For 9 crystals that contain chlorine I calculated the Poisson's ratio and density with PBEsol, using VASP. The results are in the table.

| crystal | Poisson's ratio | density (g/cm³) |
|---|---|---|
| Cu4ICl3 (P-43m) | 0.3969 | 4.97 |
| BaSrAsCl (P4/mmm) | 0.2548 | 4.37 |
| Cs2AgBiCl6 (Fm-3m) | 0.3498 | 4.34 |
| TiBN2Cl (I-4m2) | 0.4049 | 3.43 |
| CsSrBr2Cl (Pm) | 0.3293 | 3.50 |
| Mg4AsBrCl4 (Amm2) | 0.3596 | 2.58 |
| CsRbAgSbCl6 (F-43m) | 0.3509 | 3.75 |
| Rb2ZnNiCl6 (P-3m1) | 0.3623 | 3.45 |
| Rb2SnCl6 (Fm-3m) | 0.2721 | 3.24 |

I see no clear relation between density and Poisson's ratio in this table.